**A table of elastic constant C11, minimum optical phonon frequency and density for crystals of two elements**

The table below gives the elastic constant C11, minimum optical phonon frequency and density for 12 crystals of two elements. All numbers come from PBEsol calculations run in CP2K 2026.2.

```
crystal     structure  C11 (GPa)  min. optical phonon at Γ (cm⁻¹)  density (g/cm³)
RbN3             R-3m         19                           119.37            2.221
Sr3Ga           Fm-3m         21                            62.43            3.709
CaIn3      Cu3Au type         67                            84.55            6.318
In2Au    antifluorite         98                           119.87           10.114
SiGe9           I-4m2        128                            59.02            4.837
YAg2           P6/mmm        136                            67.88            7.957
Si3Sn           P-4m2        139                            94.34            3.537
Al2Au    antifluorite        158                           232.57            7.681
ZrAl2     cubic Laves        255                           158.05            4.613
NbAs           I4_1md        282                           147.87            7.947
MnPt           P4/mmm        286                           188.56           14.172
CoSi            P2_13        397                           194.25            6.831
```

CoSi has an elastic constant C11 of 397 GPa. This is the highest elastic constant C11 in the table. RbN3 has the lowest elastic constant C11, at 19 GPa. In most cases, a higher minimum optical phonon frequency goes with a higher elastic constant C11. The trend does not hold for RbN3 and SiGe9. RbN3 has a minimum optical phonon frequency of 119.37 cm⁻¹, while SiGe9 has 59.02 cm⁻¹. However, RbN3 has an elastic constant C11 of 19 GPa, which is lower than the 128 GPa of SiGe9.